## Debye temperature, bulk modulus, lattice parameter a and density for a set of crystals of space group P31m that contain selenium

The values below are calculated, not measured. They give the Debye temperature, bulk modulus, lattice parameter a and density of 8 crystals of space group P31m that contain selenium, from MACE-MPA-0 runs in MACE 0.3.16.

```
crystal         elastic Debye temperature (K)  bulk modulus (GPa)  a (Å)  density (g/cm³)
Zn6Cd6TeSe2S9                           238.2                  53   7.10             4.62
Zn2Be3CdTe3Se3                          271.9                  58   7.10             5.08
Mg3Cd3Se5S                              213.2                  44   7.46             4.12
NaLi2Ga3Se3S3                           275.0                  46   6.36             4.22
Mg3Zn2CdSe6                             238.3                  47   7.31             4.12
Mg6Te5Se                                197.9                  36   7.87             3.61
Mg6TeSe5                                249.0                  45   7.48             3.28
ZnBe3Cd2Te3Se3                          256.6                  55   7.17             5.14
```

- ZnBe3Cd2Te3Se3 has the highest density in the table, 5.14 g/cm³. Mg6TeSe5 has the lowest, 3.28 g/cm³.
- Crystals with a higher bulk modulus mostly have a higher density as well. There are exceptions.
- Among the departures from this tendency is Zn2Be3CdTe3Se3. Its bulk modulus of 58 GPa exceeds the 55 GPa of ZnBe3Cd2Te3Se3, whereas its density (5.08 g/cm³) is lower than the 5.14 g/cm³ found for ZnBe3Cd2Te3Se3.